## Gap between filled and empty levels and maximum atomic spin moment across point defects in crystals that contain oxygen

I calculated the gap between filled and empty levels and maximum atomic spin moment for 19 point defects in crystals that contain oxygen with PBEsol, using the unnamed plane-wave code, and put the results in the table below.

```
crystal,crystal structure,defect,gap between filled and empty levels (eV),max. spin moment of an atom (μB)
CaO,rock salt,12.5% Ge,0.0,0.8
Al2O3,R-3,"Al vacancy (site 1 of 3), cell of 69 atoms",0.0,0.3
BaSrTi2O6,Cm,"Ti vacancy (site 1 of 2), cell of 29 atoms",0.0,0.6
SrTiO3,I4/mcm,"As-doped, cell of 40 atoms",0.0,0.4
In2CdO4,spinel,25% Mg,0.0,0.1
SiO2,P3_221,8.33% Au,0.0,0.2
Y2O3,Ia-3,"Ba-doped, cell of 40 atoms",0.0,0.1
Ba3MgTaNbO9,P3m1,"Ba vacancy (site 2 of 3), cell of 29 atoms",0.0,0.2
BiVO4,I4_1/a,"Hf-doped, cell of 24 atoms",0.0,0.3
Si3GeO8,C2,"Ga-doped, cell of 48 atoms",0.0,0.1
Y2TaNbO8,C2,"Nb-on-Y antisite (site 1 of 2), cell of 24 atoms",0.0,0.8
ZnSiO3,R-3,"B-doped, cell of 40 atoms",0.0,0.2
Mg7ZnO8,Cmmm,"Mg vacancy (site 3 of 4), cell of 63 atoms",0.0,0.2
GeO2,P3_121,16.7% Ni,0.1,2.0
LiLa2FeO6,R-3,8.33% S,0.1,2.2
VSeO4,P2_1/c,"O vacancy (next to 1 Se and 2 V), cell of 47 atoms",0.2,0.7
Cs2O,Pnnm,"N-doped, cell of 24 atoms",0.3,0.9
MnH4Cl2O2,C2/m,"Al-doped, cell of 36 atoms",0.6,3.8
CaTa4O11,P6_322,"P-doped, cell of 32 atoms",0.8,0.5
```

There is a general tendency for the gap between filled and empty levels to be larger where the maximum atomic spin moment is larger, with some exceptions. It doesn't hold for GeO2 with 16.7% Ni and P-doped CaTa4O11. With 2.0 μB against 0.5 μB, GeO2 with 16.7% Ni has the larger maximum atomic spin moment of the two, yet its gap between filled and empty levels (0.1 eV) is smaller than that of P-doped CaTa4O11 (0.8 eV).